For 11 films with (10-10) faces we computed the surface energy, work function, mean nearest-neighbour distance and density of states near the Fermi level at the PBE level in Quantum ESPRESSO 7.5. The results are given in the following table.

| crystal | crystal structure | film | surface energy (J/m²) | work function (eV) | mean nearest-neighbour distance (Å) | DOS within 0.2 eV of the Fermi level (states/eV per atom) |
|---|---|---|---|---|---|---|
| FeNi(10-10) | R-3m | 4.4 Å | 2.209 | 4.6 | 2.413 | 1.171 |
| HfN(10-10) | NiAs type | 8.2 Å | 2.030 | 3.8 | 2.220 | 0.353 |
| HfGaRh(10-10) | P-62m | 6.3 Å | 1.998 | 4.1 | 2.625 | 1.080 |
| Co(10-10) | hcp | 6.5 Å | 2.289 | 4.7 | 2.435 | 0.994 |
| TaNb2N3(10-10) | P-62m | 4.5 Å | 2.470 | 4.1 | 2.028 | 0.734 |
| HfTi2N3(10-10) | P-3m1 | 5.4 Å | 2.571 | 4.1 | 1.958 | 0.528 |
| Sc2Pb(10-10) | P6_3/mmc | 4.4 Å | 1.028 | 3.7 | 3.028 | 1.533 |
| CoCu(10-10) | NiAs type | 4.3 Å | 1.717 | 4.8 | 2.383 | 0.946 |
| ZnCo(10-10) | P6/mmm | 11.3 Å | 1.292 | 4.5 | 2.445 | 0.843 |
| Ti(10-10) | P6/mmm | 18.5 Å | 2.398 | 3.5 | 2.669 | 1.147 |
| ZrTi2N3(10-10) | P-3m1 | 10.7 Å | 2.477 | 4.0 | 2.058 | 0.481 |

For the mean nearest-neighbour distance, the range runs from 1.958 Å for HfTi2N3(10-10) up to 3.028 Å for Sc2Pb(10-10). On the whole, the mean nearest-neighbour distance goes up with the density of states near the Fermi level: where the density of states near the Fermi level is higher, the mean nearest-neighbour distance is mostly larger too. For FeNi(10-10) against HfGaRh(10-10) it works the other way: the higher density of states near the Fermi level belongs to FeNi(10-10) (1.171 states/eV per atom against 1.080 states/eV per atom), but the mean nearest-neighbour distance of FeNi(10-10) is smaller (2.413 Å against 2.625 Å).